Table of band gap, volume per atom and density for crystals of three elements

Listed below are 12 crystals of three elements with their band gap, volume per atom and density, calculated in ABINIT 10.8.3 at the LDA level. Unlike the other columns, the mean atomic mass comes directly from the formula.

| crystal | structure | band gap (eV) | volume per atom (Å³) | mean atomic mass (u) | density (g/cm³) |
|---|---|---|---|---|---|
| Ba2SO | P4/mmm | 1.470 | 26.4 | 80.7 | 5.081 |
| Ga4SbAs3 | I-42m | 0.223 | 23.3 | 78.2 | 5.571 |
| KZnP | P6_3/mmc | 0.913 | 22.5 | 45.2 | 3.326 |
| ZrSeS | P3m1 | 0.256 | 22.3 | 67.4 | 5.012 |
| MgCuBi | half-Heusler | 0.000 | 20.5 | 98.9 | 8.024 |
| BaIr2P2 | I4/mmm | 0.000 | 19.1 | 116.7 | 10.165 |
| SrRu2As2 | I4/mmm | 0.000 | 18.5 | 87.9 | 7.907 |
| NbFeBi | half-Heusler | 0.586 | 17.7 | 119.2 | 11.189 |
| RuOs3Si4 | Im-3m | 0.000 | 12.3 | 98.0 | 13.180 |
| HfTiC2 | P4/mmm | 0.000 | 10.9 | 62.6 | 9.565 |
| HfSiO4 | Cmmm | 1.852 | 9.8 | 45.1 | 7.660 |
| CaSiO3 | cubic perovskite | 4.449 | 8.8 | 23.2 | 4.388 |

Averaged over the 3 crystals that contain oxygen, the band gap is 2.590 eV. For the remaining crystals it is 0.220 eV. Across the table, the band gap mostly decreases as the density increases. Compared with SrRu2As2, NbFeBi has a higher density (11.189 g/cm³ against 7.907 g/cm³) but a band gap that is larger (0.586 eV against 0.000 eV). This pair runs against the tendency.